**Debye temperature, bulk modulus, longitudinal speed of sound and elastic constant C11 of crystals with the half-Heusler structure**

The following table contains calculated Debye temperature, bulk modulus, longitudinal speed of sound and elastic constant C11 for 8 crystals with the half-Heusler structure. The calculations used r2SCAN as implemented in the unnamed plane-wave code.

```
crystal  elastic Debye temperature (K)  bulk modulus (GPa)  longitudinal speed of sound (km/s)  C11 (GPa)
NbRuSi                          362.60               195.2                                 6.1      250.0
ZrPtSi                          344.04               166.0                                 5.3      241.4
ZrNiGe                          447.35               149.4                                 6.0      268.6
CuAgPt                          196.80               136.4                                 3.8      175.2
ScAuSn                          281.43               100.5                                 4.4      150.6
YPtBi                           232.95                96.7                                 3.8      157.4
YPdBi                           245.13                86.5                                 4.0      138.8
LiZnP                           518.09                70.0                                 6.3      138.7
```

- The bulk modulus is highest for NbRuSi, at 195.2 GPa, and lowest for LiZnP, at 70.0 GPa.
- The table shows a tendency for the elastic constant C11 to rise with the bulk modulus.
- NbRuSi departs from this tendency: its bulk modulus is higher than that of ZrNiGe (195.2 GPa against 149.4 GPa), yet its elastic constant C11 is lower (250.0 GPa against 268.6 GPa).